# Crystals of three elements: Poisson's ratio, density, transverse speed of sound and bulk modulus

We ran PET-OMAD-S calculations in UPET for 17 crystals of three elements. The table shows the resulting Poisson's ratio, density, transverse speed of sound and bulk modulus.

| crystal | structure | Poisson's ratio | density (g/cm³) | transverse speed of sound (km/s) | bulk modulus (GPa) |
|---|---|---|---|---|---|
| TlAgTe | Pnma | 0.391 | 9.0 | 1.053 | 42.8 |
| ZrHfC | R3m | 0.356 | 9.4 | 2.038 | 122.9 |
| Cu3AgRu4 | R-3m | 0.349 | 11.1 | 2.624 | 227.7 |
| CaWO4 | I4_1/a | 0.345 | 6.2 | 2.136 | 82.0 |
| YTaSe4 | P2/c | 0.341 | 6.7 | 1.853 | 64.6 |
| Zn3CdS4 | P3m1 | 0.327 | 4.4 | 2.490 | 70.1 |
| Mg2AgAu | P4/mmm | 0.326 | 8.4 | 1.895 | 76.7 |
| Mg2Pd3O8 | P6_3mc | 0.323 | 5.7 | 3.034 | 131.0 |
| Zn3MoN4 | Pmc2_1 | 0.316 | 5.9 | 2.907 | 118.3 |
| Al6AsN5 | P31m | 0.272 | 3.5 | 4.996 | 164.4 |
| W2SiC | P-6m2 | 0.263 | 13.7 | 3.400 | 281.1 |
| Sc5In2N7 | C2/m | 0.237 | 5.7 | 4.638 | 191.4 |
| ZrSiS | P4/nmm | 0.234 | 5.1 | 4.084 | 130.6 |
| Li9Bi2Sb | Immm | 0.220 | 4.6 | 2.087 | 29.4 |
| Sr4SeO3 | Pm-3m | 0.218 | 4.8 | 3.065 | 64.4 |
| WMoO6 | P2_1 | 0.212 | 5.7 | 2.833 | 64.1 |
| ZrAl2B6 | R-3m | 0.211 | 4.2 | 5.776 | 196.3 |

The Poisson's ratio and the transverse speed of sound tend to move in opposite directions. The tendency does not hold for Mg2Pd3O8 compared with Li9Bi2Sb. Mg2Pd3O8 has the higher Poisson's ratio, 0.323 against 0.220. Its transverse speed of sound of 3.034 km/s is still higher than the 2.087 km/s of Li9Bi2Sb.